Computed mean nearest-neighbour distance and surface energy across films with (10-11) faces

For this exercise we computed the mean nearest-neighbour distance and surface energy of 7 films with (10-11) faces with CHGNet 0.3.0, using the chgnet package, and collected the results in the following table.

```json
[
  {"crystal": "TiO2(10-11)", "crystal structure": "P6_222", "film": "3.9 Å", "mean nearest-neighbour distance (Å)": 1.88, "surface energy (J/m²)": 0.580},
  {"crystal": "B(10-11)", "crystal structure": "R-3m", "film": "4.0 Å", "mean nearest-neighbour distance (Å)": 1.70, "surface energy (J/m²)": 1.397},
  {"crystal": "AlCo(10-11)", "crystal structure": "R-3m", "film": "4.7 Å", "mean nearest-neighbour distance (Å)": 2.42, "surface energy (J/m²)": 1.072},
  {"crystal": "Mg3Cd(10-11)", "crystal structure": "P6_3/mmc", "film": "3.7 Å", "mean nearest-neighbour distance (Å)": 3.05, "surface energy (J/m²)": 0.463},
  {"crystal": "Ag(10-11)", "crystal structure": "P6_3/mmc", "film": "4.2 Å", "mean nearest-neighbour distance (Å)": 2.86, "surface energy (J/m²)": 0.568},
  {"crystal": "Zn(10-11)", "crystal structure": "hcp", "film": "8.3 Å", "mean nearest-neighbour distance (Å)": 2.66, "surface energy (J/m²)": 0.363},
  {"crystal": "Ni(10-11)", "crystal structure": "hcp", "film": "3.7 Å", "mean nearest-neighbour distance (Å)": 2.41, "surface energy (J/m²)": 2.003}
]
```

The surface energy ranges from 0.363 J/m² for Zn(10-11) up to 2.003 J/m² for Ni(10-11). On the whole, the surface energy falls as the mean nearest-neighbour distance rises: where the mean nearest-neighbour distance is larger, the surface energy is usually lower. Contrary to this tendency, AlCo(10-11) has a larger mean nearest-neighbour distance than TiO2(10-11) (2.42 Å against 1.88 Å), while its surface energy is higher (1.072 J/m² against 0.580 J/m²). Although the mean nearest-neighbour distance of AlCo(10-11) (2.42 Å) is close to that of Ni(10-11) (2.41 Å), the surface energy is 1.072 J/m² for AlCo(10-11) and 2.003 J/m² for Ni(10-11).